Screening of films that contain antimony by mean nearest-neighbour distance and electron affinity

This table brings together the mean nearest-neighbour distance and electron affinity of 13 films that contain antimony. The numbers come from calculations with PBE in VASP.

```
crystal,crystal structure,film,mean nearest-neighbour distance (Å),electron affinity (eV)
Na2MgZnSb2(100),–,"9 Å, Mg at the surface",2.8812,3.117
Bi3SbTe5Se(010),Cm,4.3 Å,2.7993,3.504
Sb4Te5Se(010),C2/m,4.2 Å,2.7454,3.564
Al2Ga2BiSbP2(11-20),–,"8 Å, Bi at the surface",2.4457,3.692
In2SbAs(10-10),–,"8 Å, Sb at the surface",2.7080,3.977
Sb4Te3Se3(010),C2/m,8.3 Å,2.6901,3.986
Bi2Sb2Te3Se3(010),Cm,8.4 Å,2.7267,4.031
GaAlSb2(010),Cm,11.0 Å,2.6805,4.066
GaSb(10-10),wurtzite,11.4 Å,2.6608,4.081
BSb(110),zinc blende,9.3 Å,2.2515,4.540
Al2In3Sb3As2(100),Imm2,6.7 Å,2.6694,4.558
Al2InSb2As(010),Cm,6.6 Å,2.5841,4.664
Al6Sb2AsP3(100),C2,6.1 Å,2.4222,4.910
```

The mean nearest-neighbour distance and the electron affinity pull in opposite directions. A larger mean nearest-neighbour distance usually means a smaller electron affinity. Not every crystal fits, though. GaAlSb2(010) has a mean nearest-neighbour distance of 2.6805 Å against 2.4457 Å for Al2Ga2BiSbP2(11-20), but its electron affinity, at 4.066 eV, is larger than the 3.692 eV of Al2Ga2BiSbP2(11-20). Al2InSb2As(010) and BSb(110) break the pattern as well: Al2InSb2As(010) has the larger mean nearest-neighbour distance (2.5841 Å against 2.2515 Å), yet its electron affinity is larger than that of BSb(110) (4.664 eV against 4.540 eV). The largest electron affinity belongs to Al6Sb2AsP3(100) and the smallest electron affinity to Na2MgZnSb2(100), with 4.910 eV and 3.117 eV respectively.